**Crystals of space group Cmcm that contain platinum: volume per atom, net spin moment per atom and band gap on the k-point mesh**

The 9 crystals of space group Cmcm that contain platinum in the table below were treated with PBE+U in VASP, and their calculated volume per atom, net spin moment per atom and band gap on the k-point mesh are listed. Gaps under 0.1 eV are given as zero. The mean atomic mass is not a calculated quantity but follows directly from the chemical formula.

```
crystal    volume per atom (Å³)  mean atomic mass (u)  net moment per atom (μB)  gap on the k-point mesh (eV)
Cr2PtO5                    12.0                    47                     0.000                           0.3
Na3MnPtO4                  14.5                    43                     0.000                           1.6
RbCrPtF7                   15.7                    47                     0.400                           0.8
EuPt2PC                    17.0                   117                     0.000                           0.0
K3FePtO4                   18.6                    48                     0.000                           0.6
Rb3MnPtO4                  20.3                    63                     0.000                           1.3
Eu3Al4Pt4                  22.2                   122                     1.960                           0.0
EuPt2Sn3                   22.9                   150                     1.183                           0.0
Eu5Ga3Pt2                  28.5                   136                     3.641                           0.0
```

Averaged over the 4 crystals that contain europium, the band gap on the k-point mesh is 0.0 eV. For the other crystals the mean is 0.9 eV. Crystals with a higher mean atomic mass generally have a smaller band gap on the k-point mesh. The comparison of Rb3MnPtO4 with Cr2PtO5 runs counter to this trend. Although Rb3MnPtO4 has the higher mean atomic mass of the two (63 u against 47 u), its band gap on the k-point mesh is larger (1.3 eV against 0.3 eV).